Table of density and volume per atom for crystals that contain cobalt

For 11 crystals that contain cobalt, the table gives the density and volume per atom. The values come from calculations with SevenNet-l3i5, carried out in SevenNet. The mean atomic mass in the table comes from the chemical formula, not from the calculations.

| crystal | density (g/cm³) | mean atomic mass (u) | volume per atom (Å³) |
|---|---|---|---|
| TiCrCoNiSb2 (R3m) | 7.4 | 76.8 | 17.16 |
| Hf3Co2Si3 (Cmcm) | 10.1 | 92.2 | 15.22 |
| CoAg (P3m1) | 9.6 | 83.4 | 14.41 |
| CaCo2P2 (I4/mmm) | 5.1 | 44.0 | 14.26 |
| CoRu3Mo2 (Cm) | 10.8 | 92.3 | 14.14 |
| InCoNi (P3m1) | 9.1 | 77.5 | 14.07 |
| LaCo2B2 (I4/mmm) | 6.9 | 55.7 | 13.32 |
| Co3NiSi8 (Cmmm) | 4.9 | 38.3 | 12.88 |
| CoNi2Cu (P2/m) | 8.9 | 60.0 | 11.13 |
| CoNiSi (P6_3/mmc) | 7.4 | 48.6 | 10.85 |
| CoB (Cmcm) | 7.5 | 34.9 | 7.75 |

As a rule, a higher density goes with a higher mean atomic mass, though the rule need not hold for every pair. Compare CoB with LaCo2B2. The density is 7.5 g/cm³ for CoB and 6.9 g/cm³ for LaCo2B2. The mean atomic mass, however, is 34.9 u for CoB and 55.7 u for LaCo2B2, so it is lower for CoB. Heavier atoms would by themselves make LaCo2B2 denser than CoB. The atoms of LaCo2B2, however, take up more space. The volume per atom is 13.32 Å³ for LaCo2B2 and 7.75 Å³ for CoB. This is why LaCo2B2 is the less dense crystal. The density ranges from 4.9 g/cm³ for Co3NiSi8 to 10.8 g/cm³ for CoRu3Mo2.